# A table of density and mean nearest-neighbour distance for crystals of three elements

Below you will find 11 crystals of three elements. Their density and mean nearest-neighbour distance were calculated with r2SCAN-L, and VASP was the program used. Keep in mind that the mean atomic mass needs no calculation of this kind, since the formula already fixes it.

```
crystal   structure  density (g/cm³)  mean atomic mass (u)  mean nearest-neighbour distance (Å)
Nb3AlCu2     P4/mmm              7.7                 72.13                                 2.77
Cd4CuPt      P4/mmm              9.1                118.04                                 2.74
Ta2W3C5       P-6m2             14.8                 97.35                                 2.21
TaMoN        P4/nmm             12.9                 96.97                                 2.20
MgHfN2         P3m1              7.8                 57.70                                 2.07
MgScCu2     Heusler              5.1                 49.09                                 2.75
W2SiGe3        Amm2             11.4                102.28                                 2.65
MgScZn2     Heusler              4.8                 50.01                                 2.83
Al4Ni3Ag       Cmmm              6.3                 48.98                                 2.54
HfSiO4     I4_1/amd              7.0                 45.10                                 1.71
MgCdS2        P-3m1              4.4                 50.21                                 2.66
```

Looking down the column, Ta2W3C5 has the highest density in the table (14.8 g/cm³), while MgCdS2 has the lowest (4.4 g/cm³). As a general pattern, the density tends to be higher where the mean atomic mass is higher. Some crystals may not follow it. Not every pair follows it. Compare MgCdS2 and HfSiO4: the mean atomic mass of MgCdS2 is 50.21 u, that of HfSiO4 is 45.10 u, but for the density we find 4.4 g/cm³ for MgCdS2 and 7.0 g/cm³ for HfSiO4, so the density of MgCdS2 is lower. Compare the volumes per atom: 19.06 Å³ for MgCdS2 and 10.73 Å³ for HfSiO4. This explains why MgCdS2 is the less dense crystal even though its atoms are heavier, because density is mean atomic mass divided by volume per atom.